## Fermi velocity and density of states near the Fermi level computed for crystals of space group R-3m

This table lists the Fermi velocity and density of states near the Fermi level of 7 crystals of space group R-3m, calculated with PW91 in Quantum ESPRESSO 7.5. The geometries used here were obtained from an earlier relaxation with PBE. Mean atomic masses are derived from the formulas and do not depend on the calculations.

| crystal | mean atomic mass (u) | mean Fermi velocity (×10⁵ m/s) | DOS within 0.2 eV of the Fermi level (states/eV per atom) |
|---|---|---|---|
| TiPtN2 | 67.7 | 3.82 | 0.6 |
| SnPb | 163.0 | 12.62 | 0.5 |
| Hf2CN | 95.7 | 8.91 | 0.2 |
| YTaS2 | 83.5 | 3.89 | 0.9 |
| Zr2CN | 52.1 | 7.97 | 0.3 |
| TaBiS2 | 113.5 | 4.28 | 0.6 |
| Ti2CN | 30.4 | 5.87 | 0.3 |

Within the table, the Fermi velocity is highest for SnPb, at 12.62 ×10⁵ m/s, and lowest for TiPtN2, at 3.82 ×10⁵ m/s. Across the table, the density of states near the Fermi level mostly falls as the Fermi velocity rises, though not in every case. The tendency does not hold for SnPb and Zr2CN. Although the Fermi velocity of SnPb is higher (12.62 ×10⁵ m/s compared with 7.97 ×10⁵ m/s), its density of states near the Fermi level, 0.5 states/eV per atom, is higher than that of Zr2CN, 0.3 states/eV per atom. TiPtN2 and YTaS2 differ little in the Fermi velocity, at 3.82 ×10⁵ m/s and 3.89 ×10⁵ m/s, but their density of states near the Fermi level, 0.6 states/eV per atom and 0.9 states/eV per atom, is distinctly different.